Calculations with MACE-MPA-0 in MACE gave the surface energy and mean nearest-neighbour distance for 17 films with (100) faces, which are tabulated below.

| crystal | crystal structure | film | surface energy (J/m²) | mean nearest-neighbour distance (Å) |
|---|---|---|---|---|
| TiVO4(100) | Cmmm | 9.8 Å | 0.5 | 1.893 |
| Bi2Se2O(100) | P4/nmm | 6.1 Å | 0.5 | 2.590 |
| CaMg(100) | Cmmm | 3.9 Å | 0.5 | 3.307 |
| Al2GaAs3(100) | Imm2 | 4.0 Å | 0.6 | 2.439 |
| Zr2TeSO2(100) | P2_1 | 5.8 Å | 0.7 | 2.221 |
| GeO2(100) | rutile | 11.2 Å | 0.9 | 1.878 |
| NiCu2Sn(100) | Pmn2_1 | 6.4 Å | 0.9 | 2.592 |
| PaSb2(100) | P4/nmm | 8.6 Å | 1.0 | 3.051 |
| PtGe(100) | Pnma | 5.7 Å | 1.2 | 2.495 |
| AlCuAg(100) | I4mm | 7.9 Å | 1.2 | 2.565 |
| WAs2(100) | C2/m | 7.9 Å | 1.3 | 2.582 |
| NiRhAs(100) | P4/nmm | 3.6 Å | 1.3 | 2.396 |
| RuAsP(100) | Pmn2_1 | 5.8 Å | 1.4 | 2.299 |
| YAl3N4(100) | C2/m | 14.8 Å | 1.7 | 1.988 |
| NbSi2(100) | I4/mmm | 6.6 Å | 2.0 | 2.585 |
| Fe3Ni2Pt(100) | Cmmm | 5.4 Å | 2.2 | 2.519 |
| V8Au(100) | I4/mmm | 8.9 Å | 2.6 | 2.520 |

The values gave no indication of a clear link between the mean nearest-neighbour distance and the surface energy. Among these crystals, the mean nearest-neighbour distance was largest for CaMg(100), with 3.307 Å, and smallest for GeO2(100), with 1.878 Å. Despite a similar mean nearest-neighbour distance, 2.590 Å for Bi2Se2O(100) and 2.585 Å for NbSi2(100), their surface energy differed markedly, at 0.5 J/m² and 2.0 J/m².